We calculated the Fermi velocity and density of states near the Fermi level of 6 crystals of two elements with AM05, using ABINIT, and collected the results in the table below. Structural relaxation had been performed beforehand with r2SCAN.

| crystal | structure | mean Fermi velocity (×10⁵ m/s) | DOS within 0.2 eV of the Fermi level (states/eV per atom) |
|---|---|---|---|
| SiGe | I-4m2 | 13.1 | 0.361 |
| NbW | Cmmm | 7.1 | 0.669 |
| GeC | rock salt | 7.0 | 0.422 |
| NbW | R-3m | 4.9 | 1.175 |
| MnFe | WC type | 3.5 | 1.148 |
| MnCo | WC type | 3.1 | 1.301 |

- The highest density of states near the Fermi level in the table was found for MnCo, at 1.301 states/eV per atom, and the lowest for SiGe, at 0.361 states/eV per atom.
- The data showed a general tendency for the density of states near the Fermi level to be lower where the Fermi velocity was higher.
- One deviation concerned NbW (Cmmm) and GeC. Although NbW (Cmmm) had the higher Fermi velocity, with 7.1 ×10⁵ m/s against 7.0 ×10⁵ m/s, its density of states near the Fermi level (0.669 states/eV per atom) was higher than that of GeC (0.422 states/eV per atom).